Calculated with PET-MAD-S 1.6 in UPET, the density, mean nearest-neighbour distance and formation energy of 13 crystals of three elements are collected in the table below. Mean atomic masses in the table follow directly from the formulas and are not results of the calculations.

```
crystal,mean atomic mass (u),density (g/cm³),mean nearest-neighbour distance (Å),formation energy (eV/atom)
MgSiN2 (I-42d),20,3.16,1.836,-1.359
SiSn3C4 (P-43m),54,6.20,2.024,0.537
Si5Sn2C3 (Imm2),41,4.20,2.090,0.749
B3SbAs2 (Cm),51,5.57,2.098,0.074
Sr2ZnN2 (I4/mmm),54,4.72,2.108,-0.765
CdSiP2 (I-42d),51,3.96,2.334,-0.282
GaIn6P7 (R3m),70,4.64,2.511,-0.379
Ga5Sb4As (I-4),91,5.48,2.566,-0.270
Zn2PdPt (Pmmm),108,12.78,2.647,-0.634
Al5GaSb6 (Pmm2),78,4.39,2.673,-0.257
Hg6As3P (R-3m),146,9.18,2.722,0.402
CuAu3Sn4 (C2/m),141,10.70,2.730,-0.091
HgPbTe2 (R-3m),166,8.68,3.135,-0.277
```

Taken over the whole table, a larger mean nearest-neighbour distance is mostly found together with a higher mean atomic mass. An exception is SiSn3C4 against B3SbAs2: SiSn3C4 has the higher mean atomic mass of the two (54 u against 51 u), yet its mean nearest-neighbour distance of 2.024 Å is smaller than that of B3SbAs2 (2.098 Å).